What you see in the table are the distance to the site's neighbours and change in volume per atom of 9 point defects in crystals that contain antimony, calculated with MACE-MPA-0 using MACE.

```
crystal,crystal structure,defect,mean distance to neighbours (Å),change in volume (%)
YSb,rock salt,6.25% Sn,3.11,0.1
GaInSb2,P3m1,11.1% Pb,2.98,1.7
Ti3Sb,Pm-3n,"Pb-doped, cell of 32 atoms",2.94,0.8
Ga6Sb2AsP3,C2,"Cd-doped, cell of 36 atoms",2.66,1.0
Al3In2Sb5,R3m,12.5% Si,2.63,-1.3
Ga7Sb6As,R3m,16.7% Se,2.61,-0.9
Ga3Sb2As,Cmc2_1,16.7% Si,2.59,-1.0
LaZnSbO,P4/nmm,"F-doped, cell of 32 atoms",2.53,-0.2
AlGa3Sb4,P3m1,"Ge-doped, cell of 32 atoms",2.50,-1.2
```

Roughly speaking, the crystals that have the larger distance to the site's neighbours are also the ones with the larger change in volume per atom, though there are exceptions. Al3In2Sb5 with 12.5% Si and F-doped LaZnSbO go against the trend. Al3In2Sb5 with 12.5% Si has the larger distance to the site's neighbours of the two (2.63 Å versus 2.53 Å), but its change in volume per atom of -1.3 % is smaller than the -0.2 % we get for F-doped LaZnSbO. YSb with 6.25% Sn and Cd-doped Ga6Sb2AsP3 break the pattern too. YSb with 6.25% Sn has the larger distance to the site's neighbours of the two (3.11 Å against 2.66 Å), but its change in volume per atom of 0.1 % is smaller than the 1.0 % of Cd-doped Ga6Sb2AsP3. The distance to the site's neighbours is largest for YSb with 6.25% Sn (3.11 Å) and smallest for Ge-doped AlGa3Sb4 (2.50 Å).